Table of effective hole mass and band gap for crystals that contain aluminium

Below you'll find 17 crystals that contain aluminium with their effective hole mass and band gap. These are calculated values. The method was PBE, run in CP2K. I took structures that had already been relaxed with PBEsol.

```
crystal        structure  hole mass (mₑ)  band gap (eV)
Al2SbAs             P3m1            0.23           0.31
Al2In3SbAs4           Cm            0.08           0.36
Sc2AlGaN4         P4/mmm            0.27           0.38
Ba3AlAs3            Cmce            0.68           0.59
Al5SbAsP3             Pm            0.34           0.67
Ga3AlAs4              Pm            0.13           0.72
Al2InAsP2           P3m1            0.23           0.82
Na2AlCoO4           C2/m            4.61           1.27
Al7As3P4              Cm            0.31           1.52
Al3In2AsP4          Imm2            0.39           1.54
BaTiAl2O6         P2_1/m            1.44           1.65
Sc2Al2GaInN6          P1            0.63           2.04
Sc6Al3GaB2N12       P31m            3.16           2.26
NbAlO4              C2/c            1.10           2.64
Al2InB5N8          I-4m2            0.90           3.13
Sc2AlGaO6          P-6m2            1.15           3.25
Lu6AlGaO12           R-3            2.00           4.10
```

Crystals with a larger band gap mostly have a larger effective hole mass as well. It is a tendency, not a strict rule. Compare Al2InB5N8 with Na2AlCoO4. Al2InB5N8 has the larger band gap of the two, 3.13 eV against 1.27 eV. Its effective hole mass is still smaller, 0.90 mₑ against 4.61 mₑ. Another exception is Al7As3P4 compared with Ba3AlAs3. Al7As3P4 has the larger band gap, at 1.52 eV against 0.59 eV. Its effective hole mass is nonetheless smaller, at 0.31 mₑ against 0.68 mₑ for Ba3AlAs3. The mean effective hole mass is 2.06 mₑ for the 5 crystals that contain oxygen. It is 0.61 mₑ for all others.

Measured band gaps are usually larger than those calculated with PBE.